**Table of elastic constant C33, volume per atom and bulk modulus for crystals of space group P3m1**

Using UPET at the PET-MAD-S 1.6 level, the elastic constant C33, volume per atom and bulk modulus were obtained for 8 crystals of space group P3m1. They are listed below.

\begin{tabular}{lrrr}
\hline
crystal & C33 (GPa) & volume per atom (Å³) & bulk modulus (GPa) \\
\hline
InCuTe2 & 90.5 & 30.23 & 45.22 \\
Ta2NbSiC4 & 318.6 & 13.18 & 211.83 \\
Al5InSb4As2 & 107.0 & 28.20 & 53.67 \\
Cd8Te4Se3S & 71.8 & 31.52 & 42.65 \\
CdHg2Te3 & 59.2 & 35.41 & 37.95 \\
Ge7Pb & 113.3 & 25.29 & 54.23 \\
AlGa2AsN2 & 270.6 & 14.14 & 127.32 \\
Mg2Zn2TeSe3 & 96.3 & 26.07 & 48.21 \\
\hline
\end{tabular}

Crystals with a larger volume per atom mostly have a lower elastic constant C33. Al5InSb4As2 and Mg2Zn2TeSe3 go against this: Al5InSb4As2 has the larger volume per atom (28.20 Å³ against 26.07 Å³), yet its elastic constant C33 is higher (107.0 GPa against 96.3 GPa). The volume per atom ranges from 13.18 Å³ for Ta2NbSiC4 to 35.41 Å³ for CdHg2Te3.